This table gives computed mean nearest-neighbour distance, layer spacing and ionisation energy for 8 sheets that contain oxygen. The calculations used vdW-DF-C09 as implemented in SIESTA.

| crystal | form | mean nearest-neighbour distance (Å) | layer spacing (Å) | ionisation energy (eV) |
|---|---|---|---|---|
| PbO | 4 layers | 2.3534 | 4.8529 | 4.1 |
| SnO | 4 layers | 2.2586 | 4.7598 | 4.1 |
| MgPb3O4 | 2 layers | 2.1466 | 4.5741 | 4.3 |
| CrClO | 2 layers | 2.0786 | 7.5941 | 5.6 |
| YIO | 2 layers | 2.6030 | 9.0126 | 6.3 |
| PtO2 | 3 layers | 2.0393 | 3.9179 | 7.2 |
| MoSnO5 | 2 layers | 1.8863 | 6.8389 | 8.1 |
| MoO3 | 2 layers | 1.7788 | 6.9208 | 8.3 |

In most cases, the crystals with a higher ionisation energy have a smaller mean nearest-neighbour distance. YIO and SnO run against this trend. YIO has the higher ionisation energy (6.3 eV against 4.1 eV). Yet its mean nearest-neighbour distance is larger (2.6030 Å against 2.2586 Å).